## The band gap, longitudinal speed of sound and Debye temperature of crystals of space group Immm from calculation

Using GPAW and PBEsol, we determined the band gap, longitudinal speed of sound and Debye temperature of 10 crystals of space group Immm. The table summarizes these results.

\begin{tabular}{lrrr}
\hline
crystal & band gap (eV) & longitudinal speed of sound (km/s) & elastic Debye temperature (K) \\
\hline
KC & 3.2 & 4.3 & 242 \\
LuTa2AlO8 & 2.5 & 6.3 & 493 \\
Mg4CdO5 & 2.3 & 7.7 & 688 \\
Hf2GeSnO8 & 1.9 & 6.6 & 522 \\
Cs2PtS2 & 1.1 & 3.1 & 183 \\
Li9BiSb2 & 0.6 & 4.1 & 319 \\
Li9Bi2Sb & 0.5 & 3.7 & 287 \\
Al2Cd & 0.0 & 4.2 & 221 \\
Sn3Se2S & 0.0 & 4.1 & 261 \\
Ge3Se2S & 0.0 & 5.0 & 365 \\
\hline
\end{tabular}

The extremes of the longitudinal speed of sound were 7.7 km/s for Mg4CdO5 and 3.1 km/s for Cs2PtS2. A higher Debye temperature was, as a rule, accompanied by a higher longitudinal speed of sound. The tendency did not hold for Li9Bi2Sb compared with Al2Cd: with a higher Debye temperature (287 K against 221 K), Li9Bi2Sb had a lower longitudinal speed of sound, 3.7 km/s against 4.2 km/s. A second deviation was observed for Li9BiSb2, whose Debye temperature of 319 K exceeded the 242 K of KC, and whose longitudinal speed of sound of 4.1 km/s was nonetheless lower than that of KC (4.3 km/s). For the 3 crystals that contain oxygen, the mean longitudinal speed of sound came to 6.9 km/s. For the remaining crystals it came to 4.1 km/s.